**Crystals of space group P4mm that contain oxygen and their mean nearest-neighbour distance and maximum zone-centre phonon frequency without LO shift**

The table lists the mean nearest-neighbour distance and maximum zone-centre phonon frequency without LO shift of 10 crystals of space group P4mm that contain oxygen. All values were calculated with SevenNet-l3i5+D3(BJ) in SevenNet.

```
crystal     mean nearest-neighbour distance (Å)  max. phonon at Γ, no LO shift (cm⁻¹)
MgTiO3                                    1.885                                   821
TiSnO3                                    1.963                                   795
CaTiO3                                    1.991                                   639
HfTiPb2O6                                 2.059                                   761
SrTiO3                                    2.093                                   533
BaTiO3                                    2.099                                   532
SrTiSnPbO6                                2.111                                   747
ZrHfPb2O6                                 2.143                                   772
AgSbO2                                    2.150                                   530
CaSnO2                                    2.214                                   428
```

- The mean nearest-neighbour distance and the maximum zone-centre phonon frequency without LO shift tend to move in opposite directions. A larger mean nearest-neighbour distance usually comes with a lower maximum zone-centre phonon frequency without LO shift.
- An exception: ZrHfPb2O6 has a larger mean nearest-neighbour distance than CaTiO3 (2.143 Å against 1.991 Å). Its maximum zone-centre phonon frequency without LO shift is higher all the same (772 cm⁻¹ against 639 cm⁻¹).
- The largest mean nearest-neighbour distance belongs to CaSnO2, at 2.214 Å. The smallest mean nearest-neighbour distance belongs to MgTiO3, at 1.885 Å.